# Results for crystals of space group P-3m1: basal-plane product of resistivity and mean free path, basal-plane Drude plasma energy and Debye temperature

In the table I have put together the basal-plane product of resistivity and mean free path, basal-plane Drude plasma energy and Debye temperature of 12 crystals of space group P-3m1. I calculated every value myself in VASP 6.6.1 at the PBEsol level.

```
crystal,basal-plane product of resistivity and mean free path (×10⁻¹⁶ Ω m²),basal-plane Drude plasma energy (eV),elastic Debye temperature (K)
Ag2AuSn,8.1,8.8,175
AgAuSn2,9.7,7.7,175
CuAuSn2,9.0,8.2,217
InCu2Ag,7.9,8.3,227
CuAgSn2,9.0,8.1,231
CuPdSn2,9.4,7.8,245
Y3Mg2In,21.3,2.6,283
Hf2PC,12.6,3.8,367
Ir3Si2,12.0,6.6,380
KTiS2,12.4,3.7,421
HfNb2CN2,7.2,7.4,620
CrMoC2,10.7,4.1,879
```

Averaged over the 3 crystals that contain carbon, the Debye temperature is 622 K. For the remaining crystals the average is 262 K. When I compared the Debye temperature with the basal-plane Drude plasma energy, a higher Debye temperature was most of the time linked to a lower basal-plane Drude plasma energy. An example that breaks the pattern is HfNb2CN2 compared with Y3Mg2In. Its Debye temperature (620 K) is higher than that of Y3Mg2In (283 K), and still its basal-plane Drude plasma energy (7.4 eV) is higher than the 2.6 eV of Y3Mg2In.